A table of calculated minimum optical phonon frequency, volume per atom and maximum zone-centre phonon frequency without LO shift for crystals with the half-Heusler structure

For 18 crystals with the half-Heusler structure, the minimum optical phonon frequency, volume per atom and maximum zone-centre phonon frequency without LO shift were computed at the PBEsol level with VASP 6.6.1. The values are given in the table.

```
crystal  min. optical phonon at Γ (cm⁻¹)  volume per atom (Å³)  max. phonon at Γ, no LO shift (cm⁻¹)
VFeSi                              243.9                 13.05                                 345.4
CaHF                               262.5                 13.11                                 898.6
NaAgO                              115.7                 14.52                                 244.4
RuSiGe                             182.2                 15.86                                 229.8
AlCuGe                             120.7                 16.52                                 275.7
TiCoBi                             206.9                 17.54                                 241.2
HfRuSi                             158.9                 17.75                                 237.1
AuSiAs                             142.4                 19.38                                 177.1
NbRhPb                             162.4                 19.95                                 209.5
HfIrSb                             163.7                 20.47                                 178.9
CdCuSb                             109.9                 20.53                                 153.5
DyNiSb                             156.7                 20.56                                 175.1
ZnInGe                              92.5                 21.97                                 139.2
LuZnSn                             132.0                 22.16                                 180.6
InTlPt                             109.0                 22.72                                 124.2
YPdSn                              128.0                 23.44                                 169.1
GdPtSb                             122.8                 23.62                                 151.7
LiInSn                             149.0                 24.85                                 223.8
```

- The maximum zone-centre phonon frequency without LO shift tended to fall as the volume per atom rose.
- One deviation concerned LiInSn and CdCuSb. Although LiInSn had the larger volume per atom, with 24.85 Å³ against 20.53 Å³, its maximum zone-centre phonon frequency without LO shift (223.8 cm⁻¹) was higher than that of CdCuSb (153.5 cm⁻¹).
- The volume per atom ranged from 13.05 Å³ for VFeSi to 24.85 Å³ for LiInSn.
- Averaged over the 3 crystals that contain tin, the volume per atom was 23.48 Å³. The remaining crystals averaged 18.50 Å³.